This table gives calculated values of Fermi velocity and volume per atom for 13 crystals of space group P3m1. The calculations were done with PBEsol in VASP.

| crystal | mean Fermi velocity (×10⁵ m/s) | volume per atom (Å³) |
|---|---|---|
| SrGeP2 | 1.9 | 27.8 |
| AlCoAg2 | 3.9 | 14.6 |
| NbVBC | 5.3 | 10.3 |
| WMoSi | 3.3 | 14.8 |
| In2CO | 4.3 | 16.4 |
| TiTaC | 2.7 | 13.1 |
| NiPdPt | 3.0 | 13.5 |
| AgRhRu2 | 3.6 | 14.2 |
| EuSnSb2 | 1.3 | 40.6 |
| CoCuMo2 | 3.6 | 13.4 |
| HgSiBi2 | 4.6 | 33.9 |
| MnCoTeSe | 3.0 | 16.9 |
| PdPtBiSb | 7.2 | 21.4 |

Of the crystals in the table, EuSnSb2 has the largest volume per atom, at 40.6 Å³, and NbVBC has the smallest, at 10.3 Å³. In this table, the Fermi velocity and the volume per atom show no clear relation to each other.